On the density and mean nearest-neighbour distance of crystals of space group Cm

In the table that follows, 7 crystals of space group Cm are listed together with their density and mean nearest-neighbour distance, as calculated with MACE-MPA-0 in MACE 0.3.16. The mean atomic mass is included for comparison. It is obtained from the formula rather than from the calculations.

```
crystal     mean atomic mass (u)  density (g/cm³)  mean nearest-neighbour distance (Å)
Ta2O5                       63.1             7.93                                 1.95
AlGaIn2N4                   47.8             5.91                                 1.98
GaB5Sb6                     71.2             5.86                                 2.32
Ge3Sn2Se4S                  80.3             5.40                                 2.68
Y2TaNO8                     41.7             5.39                                 1.85
InCd2AgSe4                  95.4             5.32                                 2.64
Ga5InAs6                    76.1             5.12                                 2.50
```

The largest mean nearest-neighbour distance in the table is found for Ge3Sn2Se4S (2.68 Å), and the smallest mean nearest-neighbour distance for Y2TaNO8 (1.85 Å). Crystals with a larger mean nearest-neighbour distance tend to have a higher mean atomic mass as well. Comparison of AlGaIn2N4 with Ta2O5 shows a departure from this pattern. The mean nearest-neighbour distance of AlGaIn2N4 is larger (1.98 Å compared with 1.95 Å), whereas its mean atomic mass is lower (47.8 u compared with 63.1 u).